For 12 crystals of space group I-4m2, the density, volume per atom and band gap were calculated with PBE in ABINIT 10.8.3, and the results are collected in the table.

```
crystal	density (g/cm³)	volume per atom (Å³)	band gap (eV)
GeSb2Te2Se2	5.954	29.1	0.00
Ga5Sb4As	5.266	28.7	0.00
Zn3Te2S	5.104	26.2	0.96
Ga3SbAs2	5.161	25.8	0.00
Ga3As2N	5.395	19.1	0.00
SiGe	4.849	17.2	0.00
ZrTiO4	4.287	13.1	2.22
LaNbSi2O8	4.755	12.1	2.31
HfTiGe2O8	6.094	11.3	2.79
YNbSi2O8	4.484	11.3	2.63
ScNbSi2O8	4.199	10.6	2.87
NbAlSi2O8	4.241	9.9	3.10
```

- Along ScNbSi2O8 2.87 eV, YNbSi2O8 2.63 eV, LaNbSi2O8 2.31 eV, one element changes down a single group, and each step brings a smaller value of the band gap.
- Crystals with a larger band gap tend to have a smaller volume per atom.
- Zn3Te2S and SiGe go against this tendency. The band gap of Zn3Te2S is larger (0.96 eV against 0.00 eV), while its volume per atom is larger: 26.2 Å³ against 17.2 Å³.
- Grouping the table shows a mean band gap of 2.65 eV among the 6 crystals that contain oxygen and of 0.16 eV among the remainder.